**Films with (010) faces that contain tungsten and their calculated mean nearest-neighbour distance and surface energy**

The mean nearest-neighbour distance and surface energy given below for 14 films with (010) faces that contain tungsten come from calculations with PET-OMAD-S in UPET 0.3.1.

```
crystal,crystal structure,film,mean nearest-neighbour distance (Å),surface energy (J/m²)
TiWO4(010),Cmmm,13.7 Å,1.9420,0.92
IrWO4(010),Cmmm,10.0 Å,1.9539,0.98
Sr2ZnWO6(010),P2_1/c,8.5 Å,1.9743,1.12
HfWO4(010),Pmn2_1,9.8 Å,1.9565,1.19
TaNbW2O8(010),Cmm2,10.5 Å,1.9541,1.62
TiWSi4(010),Amm2,8.4 Å,2.5200,2.06
W2MoSi4Ge2(010),Imm2,19.6 Å,2.5872,2.37
VWSi4(010),Cmmm,3.9 Å,2.5114,2.39
TiW(010),Cmmm,6.8 Å,2.6669,2.48
Ta2W(010),Fmmm,6.9 Å,2.7302,2.82
NbWMo(010),Fmm2,11.2 Å,2.7002,2.91
TaW2Mo(010),Cmm2,4.5 Å,2.5915,3.02
TaWMo(010),Fmm2,6.8 Å,2.7033,3.06
WMo2(010),Cmmm,13.3 Å,2.6659,3.25
```

On the whole, crystals with a larger mean nearest-neighbour distance also tend to have a higher surface energy, although the trend is not without exceptions. A counterexample is Ta2W(010), whose mean nearest-neighbour distance (2.7302 Å) is larger than that of WMo2(010) (2.6659 Å) but whose surface energy (2.82 J/m²) is lower than the value for WMo2(010) (3.25 J/m²). At one end of the range sits Ta2W(010), whose mean nearest-neighbour distance is 2.7302 Å, and at the other end sits TiWO4(010), with 1.9420 Å.